Using ABINIT, WC calculations were carried out for 16 crystals that contain aluminium. The table holds their calculated band gap and mean nearest-neighbour distance.

```
crystal	structure	band gap (eV)	mean nearest-neighbour distance (Å)
MgAl	WC type	0.0	2.994
AlBiO3	cubic perovskite	1.5	2.033
GaAlN2	P3m1	2.8	1.910
NbAl	Cmmm	0.0	2.805
AlPt	CsCl type	0.0	2.656
AlN	wurtzite	4.1	1.892
AlBP2	P-4m2	0.5	2.112
LiAlTe2	P3m1	0.6	2.751
AlW	Cmmm	0.0	2.685
AlBiO3	P4mm	1.9	1.933
AlB3P4	P-43m	0.8	2.051
BaAl2	cubic Laves	0.0	3.150
NbAl3	I4/mmm	0.0	2.707
Al3W	I4/mmm	0.0	2.699
LuAl2	cubic Laves	0.0	2.869
Al3BP4	P-43m	1.0	2.162
```

Crystals with a larger mean nearest-neighbour distance mostly had a smaller band gap. Against this, LiAlTe2 had a larger mean nearest-neighbour distance than AlPt (2.751 Å and 2.656 Å), while its band gap was larger (0.6 eV and 0.0 eV).